# Computed minimum direct gap, minimum optical phonon frequency, mean nearest-neighbour distance and maximum zone-centre phonon frequency without LO shift for crystals that contain chlorine

We ran PBEsol calculations in GPAW for 14 crystals that contain chlorine. The table shows the resulting minimum direct gap, minimum optical phonon frequency, mean nearest-neighbour distance and maximum zone-centre phonon frequency without LO shift.

| crystal | minimum direct gap (eV) | min. optical phonon at Γ (cm⁻¹) | mean nearest-neighbour distance (Å) | max. phonon at Γ, no LO shift (cm⁻¹) |
|---|---|---|---|---|
| Cu4ICl3 (P-43m) | 0.57 | 36 | 2.35 | 236.00 |
| CaClF (P4/nmm) | 5.51 | 140 | 2.54 | 338.85 |
| LiAgCl2 (R-3m) | 2.87 | 85 | 2.61 | 278.62 |
| Li2BrCl (P4/mmm) | 5.53 | 93 | 2.63 | 287.92 |
| Cs2PdCl4 (P4/mmm) | 1.72 | 55 | 2.64 | 325.82 |
| SrClF (P4/nmm) | 5.74 | 104 | 2.67 | 308.97 |
| K2CuSbCl6 (Fm-3m) | 1.72 | -55 | 2.69 | 286.43 |
| K2TeCl6 (Fm-3m) | 2.64 | -48 | 2.75 | 296.31 |
| CsICl2 (R-3m) | 2.43 | 42 | 2.81 | 264.42 |
| CaCl2 (fluorite) | 4.70 | 162 | 2.87 | 195.28 |
| K3Na2Cl5 (Immm) | 4.94 | 45 | 2.90 | 203.42 |
| Ca3SbCl3 (Pm-3m) | 1.69 | 62 | 2.94 | 262.32 |
| SrCl2 (fluorite) | 5.35 | 143 | 2.99 | 181.29 |
| KTlCl2 (P-3m1) | 3.50 | 42 | 3.13 | 157.59 |

SrClF has the largest minimum direct gap, at 5.74 eV. Cu4ICl3 has the smallest minimum direct gap, at 0.57 eV. Where the minimum direct gap is larger, the minimum optical phonon frequency is usually higher too. Compare Li2BrCl and CaCl2. Li2BrCl has a larger minimum direct gap (5.53 eV, against 4.70 eV for CaCl2), but a lower minimum optical phonon frequency (93 cm⁻¹, against 162 cm⁻¹). Compare K2CuSbCl6 and Ca3SbCl3. Their minimum direct gap is almost the same, 1.72 eV and 1.69 eV, but the minimum optical phonon frequency differs: -55 cm⁻¹ against 62 cm⁻¹.

Imaginary phonon frequencies appear in the table as negative numbers. Any one of them shows that the structure is not stable as it is.